**On the band gap, birefringence and electronic permittivity of crystals that contain oxygen**

The table below lists the band gap, birefringence and electronic permittivity of 6 crystals that contain oxygen. All values were calculated with LDA in the unnamed plane-wave code. The calculations start from structures relaxed with another method, PBEsol. The calculations leave open whether each of these crystals can be made. Some exist only as proposals on paper.

| crystal | band gap (eV) | birefringence, extraordinary less ordinary index | electronic relative permittivity |
|---|---|---|---|
| Sr3V2O8 (R-3m) | 3.587 | 0.011 | 3.9 |
| Li2TaNbO6 (R3) | 3.463 | 0.005 | 5.4 |
| SiO2 (P4_12_12) | 5.365 | -0.004 | 2.3 |
| MgZnO2 (R-3m) | 2.253 | -0.038 | 4.2 |
| CaZnC2O6 (R-3) | 3.951 | -0.225 | 3.1 |
| ZnCdC2O6 (R-3) | 3.196 | -0.256 | 3.5 |

The electronic permittivity ranges from 2.3 for SiO2 to 5.4 for Li2TaNbO6. As a rule, a larger band gap goes with a lower electronic permittivity, though the rule need not hold for every pair. The tendency does not hold for Sr3V2O8 and ZnCdC2O6. Although the band gap is larger for Sr3V2O8, at 3.587 eV compared with 3.196 eV, its electronic permittivity of 3.9 is higher than the 3.5 of ZnCdC2O6.